### Calculated density of states near the Fermi level and distance to the site's neighbours for point defects in crystals that contain copper

Scope: 13 point defects in crystals that contain copper. Quantities: density of states near the Fermi level and distance to the site's neighbours. All were calculated with r2SCAN in the unnamed plane-wave code.

```
crystal,crystal structure,defect,DOS within 0.4 eV of the Fermi level (states/eV per atom),mean distance to neighbours (Å)
Cu5AuSn2,Amm2,25% Pb,0.269,2.90
Al3Cu3Ag,R3m,8.33% Sn,0.287,2.87
Al2Cu,I4/mcm,6.25% Ni,0.327,2.86
Cu5AgSn2,Pmm2,"Li-doped, cell of 32 atoms",0.252,2.83
GaCu6Sn,P-6m2,"Hg-doped, cell of 48 atoms",0.272,2.74
Cu3Au,Cu3Au type,"In-doped, cell of 32 atoms",0.297,2.67
ScCu,CsCl type,"W-doped, cell of 32 atoms",0.734,2.62
AlCu3,P2_1/m,25% Zn,0.259,2.61
Cu,fcc,12.5% V,0.475,2.57
Co2CuS4,spinel,"Bi-doped, cell of 28 atoms",0.301,2.55
GaCuSe2,P3m1,"Zn-doped, cell of 36 atoms",0.149,2.49
GaCuS2,Cm,"25% Mg, −1% biaxial strain in the (10-10) plane",0.184,2.43
Na2TiCuS4,P-6m2,6.25% Cl,0.462,2.40
```

Knowing the density of states near the Fermi level of a crystal in this table does not help predict its distance to the site's neighbours. The 3 crystals that contain sulfur have a mean distance to the site's neighbours of 2.46 Å. The others average 2.72 Å.